This entry holds the maximum shift of a host atom, defect formation energy and density of states near the Fermi level of 14 silicon interstitials, as calculated with PBEsol in the unnamed code.

```
crystal      crystal structure                             defect  max. shift of a host atom (Å)  defect formation energy (eV)  DOS within 0.4 eV of the Fermi level (states/eV per atom)
Si9GeC4                     Cm  Si interstitial, cell of 43 atoms                          1.268                           3.2                                                      0.146
CoNiSi4                   C2/m  Si interstitial, cell of 37 atoms                          0.316                           3.8                                                      0.200
SrAg2Si2                I4/mmm  Si interstitial, cell of 26 atoms                          2.137                           2.7                                                      0.255
CaSi2                     R-3m  Si interstitial, cell of 25 atoms                          1.377                           1.9                                                      0.260
CoNi3Si8                  Cmmm  Si interstitial, cell of 25 atoms                          0.262                           4.3                                                      0.291
AgIrSi2                 Pmn2_1  Si interstitial, cell of 33 atoms                          1.251                           1.3                                                      0.295
Pt2SiGe                     Pm  Si interstitial, cell of 33 atoms                          1.577                           3.6                                                      0.315
PtSi                      Pnma  Si interstitial, cell of 33 atoms                          0.372                           4.8                                                      0.326
ThPt2Si2                P4/nmm  Si interstitial, cell of 31 atoms                          0.908                           3.4                                                      0.350
ZrSi                      Pnma  Si interstitial, cell of 33 atoms                          0.313                           4.0                                                      0.356
Zr2SiC                  Pmc2_1  Si interstitial, cell of 33 atoms                          1.847                           2.0                                                      0.382
LaSi2                 I4_1/amd  Si interstitial, cell of 31 atoms                          0.467                           4.1                                                      0.485
LaPt2Si2                I4/mmm  Si interstitial, cell of 26 atoms                          0.476                           3.2                                                      0.543
Zr6Co4Si5Ge                 Cm  Si interstitial, cell of 49 atoms                          0.501                           0.9                                                      0.694
```

On the whole, the maximum shift of a host atom falls as the defect formation energy rises: where the defect formation energy is higher, the maximum shift of a host atom is mostly smaller. The tendency does not hold for the Si interstitial in Pt2SiGe and the Si interstitial in Zr6Co4Si5Ge. Although the Si interstitial in Pt2SiGe has the higher defect formation energy, 3.6 eV compared with 0.9 eV, its maximum shift of a host atom of 1.577 Å is larger than the 0.501 Å of the Si interstitial in Zr6Co4Si5Ge. The highest defect formation energy in the table belongs to the Si interstitial in PtSi (4.8 eV), the lowest to the Si interstitial in Zr6Co4Si5Ge (0.9 eV). The defect energies are for neutral defects, with atoms exchanged with the pure elements.